The electron affinity, band gap and ionisation energy of 7 films that contain lithium were calculated with r2SCAN in VASP 6.6.1 and are tabulated below.

```
crystal         crystal structure    film  electron affinity (eV)  band gap (eV)  ionisation energy (eV)
Li2Se(111)           antifluorite  17.4 Å                   1.105            3.6                   4.750
Li4HN(001)                 I4_1/a   9.8 Å                   1.239            1.2                   2.429
LiCl(110)               rock salt   3.6 Å                   1.321            6.0                   7.370
LiGaSe2(110)                I-42d   6.2 Å                   3.331            2.8                   6.138
LiInO2(110)              I4_1/amd   6.1 Å                   3.565            2.1                   5.700
BaLi2GeS4(100)              I-42m  16.7 Å                   3.830            2.5                   6.359
LiCoF4(010)                P2_1/c   9.6 Å                   7.687            0.8                   8.514
```

The electron affinity broadly follows the ionisation energy: crystals whose ionisation energy is higher mostly have a larger electron affinity. LiCl(110) departs from this: its ionisation energy is higher than that of LiInO2(110) (7.370 eV against 5.700 eV), yet its electron affinity is smaller (1.321 eV against 3.565 eV). The largest electron affinity, 7.687 eV, belongs to LiCoF4(010), the smallest, 1.105 eV, to Li2Se(111).